## Table of maximum gap near the Fermi level and defect formation energy for point defects in crystals that contain zinc

GPAW 26.7.0 was used to calculate maximum gap near the Fermi level and defect formation energy at the r2SCAN level for 12 point defects in crystals that contain zinc, and the table reports the values obtained.

```json
[
  {"crystal": "Mg4ZnO5", "crystal structure": "C2/m", "defect": "Zn-on-Mg antisite (site 2 of 2), cell of 30 atoms", "max. gap near the Fermi level (eV)": 4.127, "defect formation energy (eV)": 2.9},
  {"crystal": "Zn3BeS4", "crystal structure": "R3m", "defect": "Zn vacancy (site 2 of 3), cell of 31 atoms", "max. gap near the Fermi level (eV)": 3.214, "defect formation energy (eV)": 4.4},
  {"crystal": "ZnBeSe2", "crystal structure": "R3m", "defect": "Be-on-Zn antisite, cell of 28 atoms", "max. gap near the Fermi level (eV)": 3.016, "defect formation energy (eV)": -0.3},
  {"crystal": "TiZn2O4", "crystal structure": "P4_322", "defect": "H interstitial, cell of 29 atoms", "max. gap near the Fermi level (eV)": 2.413, "defect formation energy (eV)": 1.3},
  {"crystal": "Zn2BiSbO6", "crystal structure": "R-3", "defect": "Zn-on-Sb antisite, cell of 40 atoms", "max. gap near the Fermi level (eV)": 2.018, "defect formation energy (eV)": 4.1},
  {"crystal": "Zn2Sn3O8", "crystal structure": "P6_3mc", "defect": "Zn vacancy (4-fold site), cell of 25 atoms", "max. gap near the Fermi level (eV)": 1.740, "defect formation energy (eV)": 6.1},
  {"crystal": "MgZn3O4", "crystal structure": "Amm2", "defect": "Zn vacancy (site 2 of 2), cell of 31 atoms", "max. gap near the Fermi level (eV)": 1.589, "defect formation energy (eV)": 6.1},
  {"crystal": "Zn2CdTe3", "crystal structure": "P3m1", "defect": "Te vacancy (next to 4 Zn), cell of 23 atoms", "max. gap near the Fermi level (eV)": 1.445, "defect formation energy (eV)": 3.3},
  {"crystal": "ZnCd3S4", "crystal structure": "Cm", "defect": "S-on-Cd antisite (site 2 of 3), cell of 32 atoms", "max. gap near the Fermi level (eV)": 1.386, "defect formation energy (eV)": 3.3},
  {"crystal": "Zn6Te5Se", "crystal structure": "P31m", "defect": "Te vacancy (site 1 of 2), cell of 35 atoms", "max. gap near the Fermi level (eV)": 1.369, "defect formation energy (eV)": 3.6},
  {"crystal": "CaZn2P2", "crystal structure": "P-3m1", "defect": "Zn vacancy, cell of 29 atoms", "max. gap near the Fermi level (eV)": 1.133, "defect formation energy (eV)": 2.5},
  {"crystal": "Zn2HgSeS2", "crystal structure": "P3m1", "defect": "Zn vacancy (site 1 of 4), cell of 35 atoms", "max. gap near the Fermi level (eV)": 0.690, "defect formation energy (eV)": 3.5}
]
```

Maximum gap near the Fermi level and defect formation energy do not follow each other in any evident way here. The largest maximum gap near the Fermi level in the table belongs to the Zn-on-Mg antisite in Mg4ZnO5 (4.127 eV), the smallest to the Zn vacancy in Zn2HgSeS2 (0.690 eV).